Below are the defect formation energy and gap between filled and empty levels of 7 point defects in crystals that contain selenium. All values were calculated with PBE+D4, using CP2K.

```
crystal       crystal structure                                                defect  defect formation energy (eV)  gap between filled and empty levels (eV)
Cd8Te6SeS                  Pmm2            Te vacancy (site 3 of 3), cell of 31 atoms                          2.32                                     1.207
ZnCd2Te2Se                 P3m1  Te vacancy (next to 1 Cd and 3 Zn), cell of 23 atoms                          2.85                                     0.867
LiSbSe2                    R-3m                          Se vacancy, cell of 27 atoms                          1.95                                     0.663
Cd4Te2SeS                   R3m                          Se vacancy, cell of 31 atoms                          2.64                                     0.383
Se                       P3_221                     Li interstitial, cell of 28 atoms                         -0.43                                     0.000
Cd2SeS                   P4/mmm                    Se-on-S antisite, cell of 32 atoms                          0.28                                     0.000
Cd3Hg2Te3Se2                R3m    Te-on-Se antisite (next to 4 Cd), cell of 30 atoms                          0.14                                     0.000
```

Crystals with a higher defect formation energy mostly have a larger gap between filled and empty levels as well. An exception: the Te vacancy in ZnCd2Te2Se, with a higher defect formation energy than the Te vacancy in Cd8Te6SeS (2.85 eV against 2.32 eV), has a gap between filled and empty levels of 0.867 eV, which is smaller than the 1.207 eV of the Te vacancy in Cd8Te6SeS.

The defects are neutral, and their energies refer to atoms exchanged with the pure elements.